## Computed mean nearest-neighbour distance and formation energy across crystals that contain tin

So far, 10 crystals that contain tin have been calculated with MACE-MPA-0+D3(BJ) in MACE 0.3.16, and their mean nearest-neighbour distance and formation energy are listed in the table.

| crystal | mean nearest-neighbour distance (Å) | formation energy (eV/atom) |
|---|---|---|
| Zn5SnS6 (P3m1) | 2.357 | −0.7578 |
| TiSn2SeS5 (P3m1) | 2.537 | −0.7695 |
| Ce2SnPbO6 (R3) | 2.255 | −2.6066 |
| SnSeS (I2_12_12_1) | 2.471 | −0.3779 |
| Sn2SeS3 (Pmc2_1) | 2.597 | −0.5151 |
| HfSnPb2O6 (I4mm) | 2.156 | −2.2139 |
| HfSn2O6 (I4/mmm) | 2.188 | −2.3951 |
| SnSiO4 (P321) | 1.741 | −2.1980 |
| BaSc2SnO6 (R32) | 2.063 | −2.8657 |
| HfSn2S6 (C2/m) | 2.558 | −0.9088 |

- At 2.597 Å, the mean nearest-neighbour distance of Sn2SeS3 is the largest in the set, while SnSiO4 comes lowest with 1.741 Å.
- With some exceptions, the crystals whose formation energy is higher also show a larger mean nearest-neighbour distance.
- The trend does not hold for SnSiO4 and Ce2SnPbO6. Although SnSiO4 has the higher formation energy (−2.1980 eV/atom against −2.6066 eV/atom), its mean nearest-neighbour distance is smaller: 1.741 Å against 2.255 Å.